**Table of density of states near the Fermi level and Fermi velocity for crystals that contain selenium**

Calculated density of states near the Fermi level and Fermi velocity for 7 crystals that contain selenium. Method vdW-DF-cx, program SIESTA. Relaxation was done separately, with PBEsol. Mean atomic mass is not a calculated result. It follows from the formula. Not all of these crystals are necessarily makeable. This type of calculation does not decide that, and some exist only on paper.

```
crystal	DOS within 0.2 eV of the Fermi level (states/eV per atom)	mean atomic mass (u)	mean Fermi velocity (×10⁵ m/s)
Ti2SeS (P-6m2)	0.5	51.7	2.55
VCrSe2 (P-3m1)	0.9	65.2	2.44
CrFeTeSe (P3m1)	0.5	78.6	3.13
ZnHgSeO (P3m1)	0.3	90.2	2.72
CrAgTeSe (R3m)	0.4	91.6	3.73
TlAgSe2 (R-3m)	0.6	117.5	5.46
TlAgSe2 (R3m)	0.3	117.5	3.23
```

In most rows a higher Fermi velocity goes with a higher mean atomic mass. Counterexample: Fermi velocity of Ti2SeS is higher than that of VCrSe2 (2.55 ×10⁵ m/s, 2.44 ×10⁵ m/s), yet the mean atomic mass of Ti2SeS is lower (51.7 u, 65.2 u).